Computed maximum atomic spin moment and gap between filled and empty levels for point defects in crystals that contain chlorine

The table reports maximum atomic spin moment and gap between filled and empty levels for 8 point defects in crystals that contain chlorine. These values were not measured but calculated, with HSE03 in VASP. The geometries used here had been obtained beforehand by relaxation with PBE.

```
crystal,crystal structure,defect,max. spin moment of an atom (μB),gap between filled and empty levels (eV)
TiZnCl2O2,–,"S-doped, sheet, cell of 24 atoms",0.6,1.925
Cs3RbCl4,Cmmm,"Cl interstitial, cell of 33 atoms",0.4,1.726
CsMgCl3,P6_3/mmc,"Cl vacancy, cell of 29 atoms",0.0,1.213
AlCl3,–,"Si-doped, sheet, cell of 32 atoms",0.3,1.036
CsRb3ICl3,Pm-3m,"Te-doped, cell of 32 atoms",0.5,0.975
ZnGeCl6,–,"Zn vacancy, sheet, cell of 31 atoms",0.2,0.235
FeH4Cl2O2,C2/m,"Fe vacancy, cell of 35 atoms",4.1,0.185
AgCl,rock salt,12.5% S,0.2,0.000
```

A clear correlation between gap between filled and empty levels and maximum atomic spin moment is not found in the present data. The maximum atomic spin moment is largest for the Fe vacancy in FeH4Cl2O2 (4.1 μB) and smallest for the Cl vacancy in CsMgCl3 (0.0 μB).